Calculated formation energy and volume per atom of crystals of three elements

This table summarises the formation energy and volume per atom of 9 crystals of three elements. The values are not measured but were calculated with PBE in SIESTA.

| crystal | structure | formation energy (eV/atom) | volume per atom (Å³) |
|---|---|---|---|
| TiNbCu2 | P-6m2 | 0.1818 | 15.0 |
| Ga4SbP3 | Cm | -0.3120 | 23.3 |
| Zr4SiC | Imma | -0.4382 | 20.2 |
| TaAl2Rh | P4/mmm | -0.4617 | 15.5 |
| CoNiSi | Pnma | -0.4964 | 10.9 |
| VCoSi | Pnma | -0.5954 | 12.1 |
| Al2CuRh | Heusler | -0.6324 | 13.6 |
| ZnCO3 | R-3c | -1.5412 | 9.7 |
| Li3TaO4 | I4/mmm | -2.4917 | 9.3 |

Of the crystals listed, TiNbCu2 has the highest formation energy, at 0.1818 eV/atom, and Li3TaO4 the lowest formation energy, at -2.4917 eV/atom. The formation energy and the volume per atom rise together in most cases, though not in every pair of crystals. One departure concerns TiNbCu2 and Zr4SiC. With a formation energy of 0.1818 eV/atom, TiNbCu2 exceeds Zr4SiC (-0.4382 eV/atom), while its volume per atom, at 15.0 Å³, is smaller than that of Zr4SiC, at 20.2 Å³. The comparison of CoNiSi with Al2CuRh likewise departs from the trend. Here CoNiSi exhibits the higher formation energy (-0.4964 eV/atom versus -0.6324 eV/atom), yet its volume per atom of 10.9 Å³ is smaller than the 13.6 Å³ found for Al2CuRh.

It is generally found that PBE slightly overestimates volumes, which leads to densities that are slightly too low.